Poisson's ratio and shear modulus for a set of crystals that contain titanium

Calculations with PET-OMat-S, carried out in UPET, provide the Poisson's ratio and shear modulus of the 18 crystals that contain titanium listed in the table below.

| crystal | structure | Poisson's ratio | shear modulus (GPa) |
|---|---|---|---|
| Ti2TaNbAl12 | Pmmm | 0.20 | 86.39 |
| HfTiSi3Ge | Cm | 0.23 | 80.19 |
| TiOs | CsCl type | 0.27 | 132.68 |
| ZrTi3Si2Ge2 | Pm | 0.27 | 72.46 |
| Ti3Co2Si3 | Cmcm | 0.28 | 86.89 |
| ScTiSi | P4/nmm | 0.28 | 49.91 |
| LaEuTi2O6 | P4/mmm | 0.29 | 84.79 |
| ZrTi6PtSi8 | Pm | 0.30 | 65.27 |
| TiCo3 | Cu3Au type | 0.31 | 79.30 |
| TiTaAl8Co2 | Imm2 | 0.31 | 54.47 |
| Zr3Hf2TiN4 | Cm | 0.33 | 69.23 |
| MgTiPt2 | P4/mmm | 0.33 | 49.57 |
| Ti2MnPbO6 | R3 | 0.33 | 42.98 |
| TiAgRu2 | I-4m2 | 0.36 | 62.29 |
| Ti3Ga | Fm-3m | 0.37 | 31.54 |
| Ti6AlTlN2 | Fm-3m | 0.37 | 42.92 |
| TiAl3CoNiRh2 | Amm2 | 0.37 | 48.18 |
| TiH2 | I4/mmm | 0.47 | 9.29 |

Of the crystals in the table, TiH2 has the highest Poisson's ratio (0.47) and Ti2TaNbAl12 the lowest (0.20). Crystals with a higher Poisson's ratio tend to have a lower shear modulus, although the relation is not strict. TiCo3 departs from this tendency: its Poisson's ratio is higher than that of ScTiSi (0.31 against 0.28), yet its shear modulus is higher (79.30 GPa against 49.91 GPa). The mean Poisson's ratio is 0.27 for the 5 crystals that contain silicon and 0.33 for those that do not.